For 11 crystals with the rock-salt structure, the table gives the band gap and effective electron mass that GLLB-SC calculations in GPAW 26.7.0 yield. Before these calculations, the crystal structures were relaxed with PBE. The calculations do not produce the mean atomic mass. It follows from the formula.

| crystal | band gap (eV) | electron mass (mₑ) | mean atomic mass (u) |
|---|---|---|---|
| PbSe | 1.10 | 0.165 | 143 |
| AgI | 1.29 | 0.265 | 117 |
| MgTe | 1.80 | 0.259 | 76 |
| AgBr | 1.87 | 0.211 | 94 |
| AgCl | 2.42 | 0.290 | 72 |
| MgSe | 3.93 | 0.329 | 52 |
| MgS | 5.37 | 0.389 | 28 |
| SrO | 7.00 | 0.590 | 52 |
| CaO | 7.33 | 0.643 | 28 |
| MgO | 7.92 | 0.414 | 20 |
| RbF | 11.26 | 0.539 | 52 |

The smallest band gap belongs to PbSe (1.10 eV), the largest band gap to RbF (11.26 eV). The effective electron mass and the band gap tend to rise together: a larger effective electron mass usually comes with a larger band gap. Compare AgI with AgBr: the effective electron mass is 0.265 mₑ for AgI and 0.211 mₑ for AgBr, while the band gap is 1.29 eV and 1.87 eV. So the crystal with the larger effective electron mass here has the smaller band gap. In the series AgCl 2.42 eV, AgBr 1.87 eV, AgI 1.29 eV, only one element changes, moving down its group, and the band gap decreases at every step. The 3 crystals that contain silver have a mean band gap of 1.86 eV, the others a mean of 5.71 eV.